We calculate the effective electron mass and density of 9 crystals of space group Immm with LDA, using Quantum ESPRESSO 7.5, and collect the results in the table below. Only the mean atomic mass derives from the formula itself, not from the calculations.

```
crystal    mean atomic mass (u)  electron mass (mₑ)  density (g/cm³)
SiSn3O8                    42.7                 0.2             6.57
Cd2HgCl6                   70.9                 0.3             4.98
Mg4HgO5                    37.8                 0.3             6.17
Mg4CdO5                    29.0                 0.3             4.88
Cd2HgF6                    59.9                 0.3             7.75
Mg4ZnO5                    24.3                 0.4             4.43
CaMg4O5                    21.7                 0.4             3.64
Si3SnO8                    27.6                 0.4             5.25
Zr2GeSnO8                  41.8                 0.4             6.04
```

Cd2HgF6 has the highest density in the table (7.75 g/cm³), and CaMg4O5 has the lowest density (3.64 g/cm³). The mean atomic mass and the density follow a common tendency, with a higher mean atomic mass generally going with a higher density. The tendency does not hold for Cd2HgCl6 and Mg4HgO5. With a mean atomic mass of 70.9 u, Cd2HgCl6 exceeds Mg4HgO5 (37.8 u) in this respect, but its density of 4.98 g/cm³ is lower than that of Mg4HgO5, which is 6.17 g/cm³. Compared with Mg4HgO5, Cd2HgCl6 has heavier atoms but also more room per atom (23.653 Å³ against 10.170 Å³). Because density is the mean atomic mass divided by the volume per atom, the larger volume makes Cd2HgCl6 the less dense of the two. The mean density is 4.78 g/cm³ among the 4 crystals that contain magnesium and 6.12 g/cm³ among the others. Along Mg4ZnO5 4.43 g/cm³, Mg4CdO5 4.88 g/cm³, Mg4HgO5 6.17 g/cm³, one element descends its group and the density rises with each step.